Maximum atomic spin moments for a set of crystals of two elements

For 18 crystals of two elements, the table gives maximum atomic spin moments. The values come from PBEsol calculations run in VASP. Before these calculations, all structures had been relaxed with PBE. The column of mean atomic mass is taken from the formulas alone.

```
crystal   structure  max. spin moment of an atom (μB)  mean atomic mass (u)
Ni2O3          R-3c                               0.0                  33.1
Zn3Co      P4_2/mnm                               0.1                  63.8
V3Ga          Pm-3n                               0.1                  55.6
Co3Mo      P6_3/mmc                               0.4                  68.2
Ru3O4         Fd-3m                               0.5                  52.5
FeSb3          Im-3                               1.0                 105.3
VO2            I4/m                               1.0                  27.6
VO2        I4_1/amd                               1.1                  27.6
VPt3     Cu3Au type                               1.4                 159.0
Co2Ir          C2/c                               1.5                 103.4
Co7Cu        P4/mmm                               1.7                  59.5
Mn3Sn      P6_3/mmc                               1.7                  70.9
Mn2Al5       P4/mbm                               2.0                  35.0
Fe4Ni          C2/m                               2.5                  56.4
FeCo          Fd-3m                               2.5                  57.4
CrGa4          C2/m                               2.6                  66.2
FeCo3        P4/mmm                               2.6                  58.2
MnO2         rutile                               2.7                  29.0
```

Sorting the table by maximum atomic spin moment leaves the mean atomic mass without any clear pattern.